The table reports maximum atomic spin moment, maximum gap near the Fermi level, substitution energy and distance to the site's neighbours for 7 point defects in crystals that contain oxygen. These values were not measured but calculated, with r2SCAN in the unnamed code.

| crystal | crystal structure | defect | max. spin moment of an atom (μB) | max. gap near the Fermi level (eV) | substitution energy (eV) | mean distance to neighbours (Å) |
|---|---|---|---|---|---|---|
| LiLa2FeO6 | R-3 | Sc-doped, cell of 40 atoms | 2.4 | 1.295 | 1.512 | 2.4713 |
| LiNbO3 | R3c | Rh-doped, cell of 40 atoms | 0.9 | 1.440 | 8.979 | 1.9669 |
| Nb2O5 | Pbam | Sn-doped, cell of 28 atoms | 0.6 | 2.305 | 6.476 | 2.0013 |
| Mg2SiO4 | P-3m1 | Bi-doped, cell of 42 atoms | 0.3 | 3.100 | 8.214 | 2.0967 |
| MgZn7O8 | P3m1 | P-doped, cell of 48 atoms | 0.3 | 0.598 | 5.023 | 2.2618 |
| Th2SiGeO8 | I-4m2 | B-doped, cell of 48 atoms | 0.2 | 4.555 | 0.934 | 1.4892 |
| AlGaO3 | R3c | Pb-doped, cell of 40 atoms | 0.1 | 2.206 | 8.665 | 2.2429 |

Values of the maximum gap near the Fermi level range from 0.598 eV for P-doped MgZn7O8 to 4.555 eV for B-doped Th2SiGeO8. Across the table, a larger distance to the site's neighbours mostly coincides with a smaller maximum gap near the Fermi level. An exception to this tendency is provided by Bi-doped Mg2SiO4 and Rh-doped LiNbO3: Bi-doped Mg2SiO4 has the larger distance to the site's neighbours of the two (2.0967 Å against 1.9669 Å), yet its maximum gap near the Fermi level (3.100 eV) is larger than that of Rh-doped LiNbO3 (1.440 eV).

Only neutral defects are considered, with energies referred to the pure elements as the source and sink of atoms.